The table lists the density of states near the Fermi level, lattice parameter a and density of 14 crystals with the Heusler structure, calculated with r2SCAN in GPAW 26.7.0. Only the mean atomic mass is taken from the formula. The calculations do not supply it.

```
crystal,DOS within 0.2 eV of the Fermi level (states/eV per atom),mean atomic mass (u),a (Å),density (g/cm³)
TiZnPt2,0.61,125.85,6.22,13.91
LiPt2Ge,0.49,117.43,6.05,14.09
MnCo2Pb,0.64,95.00,6.08,11.23
Ni2AgSn,0.54,85.99,6.12,9.95
MnCo2Sn,0.43,72.88,5.96,9.15
ScInCu2,0.34,71.72,6.37,7.39
AlCu2Ru,0.58,63.79,5.89,8.31
MnCo2Ge,0.32,61.36,5.70,8.82
Li2MgPb,0.22,61.35,6.78,5.23
TiZnNi2,0.70,57.66,5.81,7.79
MnCo2Si,0.28,50.22,5.60,7.60
Ca2LiGa,0.49,39.20,7.49,2.48
LiAl2Cu,0.20,31.11,6.00,3.83
LiMg2Zn,0.24,30.23,6.59,2.81
```

LiPt2Ge has the highest density in the table, 14.09 g/cm³. Ca2LiGa has the lowest density, 2.48 g/cm³. Crystals with a higher density mostly have a higher mean atomic mass.

MnCo2Ge and ScInCu2 go against it. Although the density of MnCo2Ge (8.82 g/cm³) is higher than that of ScInCu2 (7.39 g/cm³), its mean atomic mass (61.36 u) is lower than the 71.72 u of ScInCu2. Density is mean atomic mass over volume per atom. The atoms of ScInCu2 are heavier than those of MnCo2Ge, but its volume per atom, 16.12 Å³ against 11.56 Å³, is larger by more, so ScInCu2 is the less dense. The tendency fails for MnCo2Si and Li2MgPb too. With 7.60 g/cm³ against 5.23 g/cm³, the density of MnCo2Si is higher, yet its mean atomic mass, 50.22 u, is lower than the 61.35 u found for Li2MgPb. Why is Li2MgPb less dense than MnCo2Si despite its heavier atoms? Each atom takes up more room, 19.47 Å³ against 10.98 Å³, and density is mean atomic mass divided by volume per atom.